**Calculated band gap, mean nearest-neighbour distance and surface energy for films that contain cadmium**

The table below lists 9 films that contain cadmium. For each crystal it gives the band gap, mean nearest-neighbour distance and surface energy. All values were calculated with PBEsol in VASP.

\begin{tabular}{lrrrrr}
\hline
crystal & crystal structure & film & band gap (eV) & mean nearest-neighbour distance (Å) & surface energy (J/m²) \\
\hline
ZnCdNiSn(11-20) & P3m1 & 8.4 Å & 0.000 & 2.475 & 0.94 \\
Sr2CdPt2(100) & Immm & 6.8 Å & 0.000 & 2.801 & 0.88 \\
CdO(001) & rock salt & 9.4 Å & 0.000 & 2.348 & 0.68 \\
ZnCd2SeS2(100) & I-4m2 & 6.1 Å & 1.543 & 2.419 & 0.44 \\
CdSb(010) & Pbca & 12.4 Å & 0.366 & 2.788 & 0.39 \\
Cd5TeS4(11-20) & R3m & 6.3 Å & 1.603 & 2.506 & 0.37 \\
CdHgS2(11-20) & P3m1 & 6.2 Å & 1.664 & 2.468 & 0.32 \\
Cd2Pb3Se5(010) & C2/m & 9.0 Å & 0.856 & 2.813 & 0.28 \\
Cd3TeSeS(010) & Cm & 4.3 Å & 2.020 & 2.528 & 0.27 \\
\hline
\end{tabular}

The surface energy is highest for ZnCdNiSn(11-20). Its value is 0.94 J/m². The surface energy is lowest for Cd3TeSeS(010). Its value is 0.27 J/m². A pattern appears when we sort by band gap. As the band gap becomes larger, the surface energy mostly becomes lower. Some crystals may break the pattern. Here is one exception. The band gap of Cd5TeS4(11-20) is 1.603 eV, and that of Cd2Pb3Se5(010) is 0.856 eV. So Cd5TeS4(11-20) has the larger band gap. But the surface energy of Cd5TeS4(11-20) is higher: 0.37 J/m², compared with 0.28 J/m² for Cd2Pb3Se5(010). Take the 4 crystals that contain sulfur. Their surface energy averages 0.35 J/m². The other crystals average 0.63 J/m².